Results for crystals that contain selenium: band gap and volume per atom

We calculated band gap and volume per atom for 8 crystals that contain selenium. All values come from PBE calculations carried out in CP2K 2026.2.

```
crystal     structure  band gap (eV)  volume per atom (Å³)
CdSeO3           Pnma            0.0                  12.4
Zn2PbSe2S       P-3m1            0.0                  21.7
Zn3Se2S          Imm2            1.3                  22.6
Zr2HfTiSe8      P-42m            0.2                  23.6
InAuSe2        I4/mcm            0.0                  23.8
Ge3SnSe2S2       Imm2            0.4                  23.9
ZnIn2Se4          I-4            0.9                  28.5
Ba2SeO           P3m1            1.9                  37.6
```

As a rule, though not without exceptions, the band gap is larger for crystals whose volume per atom is larger. A departure from this pattern is seen for InAuSe2 and Zn3Se2S. Their volumes per atom are 23.8 Å³ and 22.6 Å³, so InAuSe2 has the larger volume per atom, but the band gaps are 0.0 eV and 1.3 eV, so the band gap of InAuSe2 is smaller.